**Comparison of films that contain cadmium by mean nearest-neighbour distance and electron affinity**

Below are 8 films that contain cadmium with their mean nearest-neighbour distance and electron affinity, each calculated in VASP 6.6.1 using PBEsol.

| crystal | crystal structure | film | mean nearest-neighbour distance (Å) | electron affinity (eV) |
|---|---|---|---|---|
| MgCd3O4(010) | Amm2 | 13.0 Å | 2.06 | 5.030 |
| CdSnAsP(11-20) | R3m | 8.5 Å | 2.51 | 4.540 |
| MgZn2CdO4(010) | – | 11 Å, Cd at the surface | 1.98 | 4.502 |
| In4CdP4Se(11-20) | R3m | 8.4 Å | 2.52 | 4.088 |
| CdTe(10-10) | wurtzite | 11.9 Å | 2.77 | 4.041 |
| Cd5Se2S3(010) | Cm | 4.2 Å | 2.48 | 3.849 |
| Zn4CdS5(11-20) | R3m | 7.7 Å | 2.29 | 3.824 |
| MgCdTeS(11-20) | – | 8 Å, Te at the surface | 2.50 | 3.739 |

The table shows no consistent connection between electron affinity and mean nearest-neighbour distance. Splitting the table gives a mean electron affinity of 3.804 eV for the 3 crystals that contain sulfur and 4.440 eV for the rest. The largest electron affinity belongs to MgCd3O4(010) (5.030 eV), the smallest to MgCdTeS(11-20) (3.739 eV).